The table lists the densities of states near the Fermi level of 9 crystals of space group Pmmm, calculated with r2SCAN+rVV10 in VASP. Before these calculations, the structures had been relaxed with another method, PBEsol. Mean atomic masses come straight from the formula, not from the calculations.

| crystal | DOS within 0.2 eV of the Fermi level (states/eV per atom) | mean atomic mass (u) |
|---|---|---|
| Ag3Pt3Si2 | 0.5 | 120.6 |
| Pd3Pt3Si2 | 0.3 | 120.1 |
| CoNiIrMo | 1.0 | 101.4 |
| CoNiMo2 | 0.7 | 77.4 |
| Zr4CN3 | 0.3 | 52.4 |
| Mn2AlCu | 0.6 | 50.1 |
| Ti2BrNF2 | 0.4 | 37.9 |
| Ti4CN3 | 0.4 | 30.7 |
| Ti2NClF2 | 0.4 | 30.5 |

For the 4 crystals that contain nitrogen, the density of states near the Fermi level averages 0.4 states/eV per atom. The other crystals average 0.6 states/eV per atom. Comparing the mean atomic mass with the density of states near the Fermi level does not reveal any clear pattern here.